Below you find the net spin moment per atom and degree of spin polarisation near the Fermi level for 8 crystals of three elements. The numbers are calculated values. We used r2SCAN in VASP 6.6.1. We did not relax the structures with the same method. That step was done with PBE. No calculation is behind the mean atomic mass. You can read it off the formula.

| crystal | structure | net moment per atom (μB) | degree of spin polarisation (%) | mean atomic mass (u) |
|---|---|---|---|---|
| TiVO4 | Cmmm | 0.17 | 100.0 | 27 |
| TiAl2Co | P3m1 | 0.23 | 12.1 | 40 |
| Nb2MnSi6 | C222 | 0.12 | 40.5 | 45 |
| FePdB2 | Amm2 | 0.46 | 37.7 | 46 |
| MnPtO4 | Cmmm | 0.53 | 30.6 | 52 |
| Co2CuRu | Cm | 1.13 | 25.1 | 71 |
| Fe2NiIr | P4/mmm | 1.99 | 73.8 | 91 |
| CoIrMo6 | Pm-3 | 0.36 | 13.8 | 103 |

Compare the net spin moment per atom with the mean atomic mass. On the whole, a larger net spin moment per atom comes with a higher mean atomic mass. Compare MnPtO4 with CoIrMo6. The net spin moment per atom is 0.53 μB for MnPtO4 and 0.36 μB for CoIrMo6. By the tendency, you would expect the opposite of what we find: the mean atomic mass of MnPtO4 is lower, 52 u against 103 u. Fe2NiIr has the largest net spin moment per atom in the table, at 1.99 μB. Nb2MnSi6 has the smallest net spin moment per atom, at 0.12 μB.